### Density of states near the Fermi level, volume per atom and density of crystals that contain tellurium

We calculated the density of states near the Fermi level, volume per atom and density of 10 crystals that contain tellurium with LDA, using SIESTA. The results are given in the table. The column for mean atomic mass is derived from the formula alone.

| crystal | structure | DOS within 0.2 eV of the Fermi level (states/eV per atom) | mean atomic mass (u) | volume per atom (Å³) | density (g/cm³) |
|---|---|---|---|---|---|
| BiTe | rock salt | 0.76 | 168.3 | 32.59 | 8.574 |
| TaTe2 | R-3m | 0.63 | 145.4 | 25.67 | 9.404 |
| AuSbTe2 | R3m | 0.56 | 143.5 | 26.24 | 9.080 |
| PtSnTe4 | P2/m | 0.40 | 137.4 | 26.91 | 8.475 |
| GaTlTeSe | R3m | 0.10 | 120.2 | 29.26 | 6.819 |
| NbPt2Te2Se4 | C2/m | 0.75 | 117.1 | 22.84 | 8.517 |
| NiPd3Te4 | R3m | 0.54 | 111.0 | 21.12 | 8.732 |
| RuMoTe2Se2 | P2/m | 0.46 | 101.7 | 21.24 | 7.949 |
| AlNi2AgTe4 | I-42m | 0.64 | 95.3 | 25.47 | 6.216 |
| In4Te3S3 | R3m | 0.33 | 93.8 | 25.31 | 6.155 |

Of all entries, BiTe has the largest volume per atom (32.59 Å³). NiPd3Te4 has the smallest (21.12 Å³). The volume per atom and the mean atomic mass tend to rise together. For GaTlTeSe and TaTe2 the order is not as expected. GaTlTeSe has a larger volume per atom (29.26 Å³ against 25.67 Å³) and a lower mean atomic mass (120.2 u against 145.4 u). A second deviation occurs for In4Te3S3 and NiPd3Te4. Although the volume per atom of In4Te3S3 is larger (25.31 Å³ against 21.12 Å³), its mean atomic mass is lower (93.8 u against 111.0 u). TaTe2 and AlNi2AgTe4 are close in volume per atom (25.67 Å³, 25.47 Å³) but not in mean atomic mass (145.4 u, 95.3 u).